Worked example with crystals of space group P-6m2 that contain carbon: formation energy, elastic constant C33 and elastic constant C13

The table below lists the formation energy, elastic constant C33 and elastic constant C13 of 17 crystals of space group P-6m2 that contain carbon, all calculated with PET-OMat-S in UPET 0.3.1.

```
crystal	formation energy (eV/atom)	C33 (GPa)	C13 (GPa)
Ba2ScAsC	-0.062	77.9	23
ScVAlC	-0.474	204.7	64
Ta2W3CN4	-0.468	596.0	222
Ti4AlGeC2	-0.787	298.6	63
ScGa3C3	0.595	171.9	38
Cr4AlGeC2	-0.164	295.1	123
Cr6AlSiC4	-0.124	364.5	137
NbV4MoC6	-0.194	743.3	169
Ti2MoSiC2	-0.674	356.7	148
ScCrInC	-0.277	189.2	35
TiNbC2	-0.150	508.7	147
V6AlSiC4	-0.553	370.4	134
ScVInC	-0.456	195.6	49
VIn2CS	0.184	156.3	26
ScAl3C3	0.203	252.2	40
Ti4ZnGaC2	-0.693	212.3	55
AlW6SiC4	0.101	363.2	209
```

Among these crystals, Ta2W3CN4 has the highest elastic constant C13 (222 GPa). The lowest value, 23 GPa, is found for Ba2ScAsC. Next, compare elastic constant C33 and elastic constant C13. In this table, a higher elastic constant C33 usually goes along with a higher elastic constant C13.

Not every pair follows it. Compare TiNbC2 and AlW6SiC4: the elastic constant C33 of TiNbC2 is 508.7 GPa, that of AlW6SiC4 is 363.2 GPa, but for the elastic constant C13 we find 147 GPa for TiNbC2 and 209 GPa for AlW6SiC4, so the elastic constant C13 of TiNbC2 is lower. If we average separately, the 6 crystals that contain scandium reach a mean elastic constant C13 of 42 GPa, and the rest reach 130 GPa.